For 11 crystals of space group P4/mmm that contain sulfur, the table shows the formation energy and shear modulus. These were obtained from PET-OMat-S calculations in UPET.

| crystal | formation energy (eV/atom) | shear modulus (GPa) |
|---|---|---|
| Ba2CeCrS6 | -1.404 | 22.04 |
| KLaSn2S6 | -0.832 | 20.20 |
| KGdRu2S6 | -0.667 | 23.40 |
| Pb2SeS | -0.547 | 24.49 |
| Sn3PbSe3S | -0.455 | 22.81 |
| Zn3InSe3S | -0.412 | 33.15 |
| Zn2In2Se3S | -0.409 | 27.74 |
| Pb2TeS | -0.406 | 22.66 |
| Cd2TeS | -0.307 | 25.69 |
| Na4Ca2CS2 | -0.256 | 14.85 |
| Hg4TeSe2S | 0.001 | 17.68 |

For these crystals, the formation energy and the shear modulus appear unrelated.